Films that contain ruthenium: work function and density of states near the Fermi level

In this experiment the work function and density of states near the Fermi level of 9 films that contain ruthenium were computed with PBEsol, and Quantum ESPRESSO was used for all runs. The table collects the results.

| crystal | crystal structure | film | work function (eV) | DOS within 0.2 eV of the Fermi level (states/eV per atom) |
|---|---|---|---|---|
| TaNbRu2(100) | P2/m | 9.0 Å | 4.51 | 0.594 |
| RuRe3(100) | Imm2 | 5.5 Å | 4.75 | 0.964 |
| AlRu2W(110) | Heusler | 4.3 Å | 4.80 | 0.529 |
| Al6Rh5Ru5Si4(110) | – | 10 Å, Si at the surface | 5.01 | 0.456 |
| Ir2Ru3B10(100) | – | 7 Å, Ir at the surface | 5.29 | 0.310 |
| Ti3Fe2Ru(110) | – | 12 Å, Ru at the surface | 4.79 | 0.626 |
| Ta2NbRu3(110) | P4/mmm | 8.6 Å | 4.63 | 0.617 |
| NiPt2RuSi4(110) | – | 9 Å, Ru at the surface | 5.06 | 0.352 |
| Ru2B3(10-10) | P6_3/mmc | 5.0 Å | 5.17 | 0.459 |

The work function and the density of states near the Fermi level move mostly in opposite directions: a larger work function usually goes with a lower density of states near the Fermi level. The work function of RuRe3(100) is larger than that of TaNbRu2(100), 4.75 eV compared with 4.51 eV, and still its density of states near the Fermi level is higher: 0.964 states/eV per atom for RuRe3(100), 0.594 states/eV per atom for TaNbRu2(100). The density of states near the Fermi level spans from 0.310 states/eV per atom for Ir2Ru3B10(100) to 0.964 states/eV per atom for RuRe3(100).